Calculations with PET-MAD-S 1.6 in UPET provide the substitution energy and distance to the site's neighbours of the 18 point defects in crystals that contain titanium compiled below.

| crystal | crystal structure | defect | substitution energy (eV) | mean distance to neighbours (Å) |
|---|---|---|---|---|
| SrTi2PbO6 | I4mm | Nb-doped, cell of 30 atoms | 1.54 | 1.97 |
| Ti8C5 | R-3m | N-doped, cell of 26 atoms | -2.26 | 2.15 |
| ZrTi2N3 | I4/mmm | Hf-doped, cell of 30 atoms | -0.19 | 2.18 |
| Ti3NbC4 | Pmmm | N-doped, cell of 32 atoms | -1.82 | 2.21 |
| HfTi2N3 | I4/mmm | Zr-doped, cell of 30 atoms | 0.16 | 2.21 |
| HfTiC2 | R-3m | Nb-doped, cell of 28 atoms | 0.35 | 2.23 |
| Hf2Ti4C3N3 | Cm | F-doped, cell of 24 atoms | -2.35 | 2.32 |
| Ti3CN2 | C2/m | As-doped, cell of 36 atoms | 4.84 | 2.35 |
| TiSn3Se4S4 | Cm | F-doped, cell of 24 atoms | -2.83 | 2.43 |
| TiTeS | – | As-doped, sheet, cell of 36 atoms | 0.80 | 2.54 |
| TiPtTeSe3 | – | As-doped, sheet, cell of 36 atoms | 0.79 | 2.59 |
| TiNiSi2 | Pmmm | Zn-doped, cell of 32 atoms | 0.15 | 2.63 |
| Ti5Ga4 | P6_3/mcm | Ge-doped, cell of 36 atoms | -0.69 | 2.71 |
| YTi2Ga4 | I4/mmm | Si-doped, cell of 28 atoms | -0.14 | 2.77 |
| TiTaAl4 | Amm2 | W-doped, cell of 36 atoms | 0.72 | 2.81 |
| Ti2Al9W | P4/mmm | Ge-doped, cell of 24 atoms | 0.44 | 2.81 |
| Ti5Al2C3 | R-3m | Ge-doped, cell of 40 atoms | -0.41 | 2.96 |
| TiTaAl8 | P2/m | Pb-doped, cell of 40 atoms | 1.60 | 2.96 |

In this set, substitution energy and distance to the site's neighbours do not appear to be related in any clear way. Averaged over the 4 crystals that contain aluminium, the distance to the site's neighbours is 2.88 Å. For the remaining crystals, the mean is 2.38 Å.

Only neutral defects are treated, and their energies are referenced to the pure elements, with which atoms are exchanged.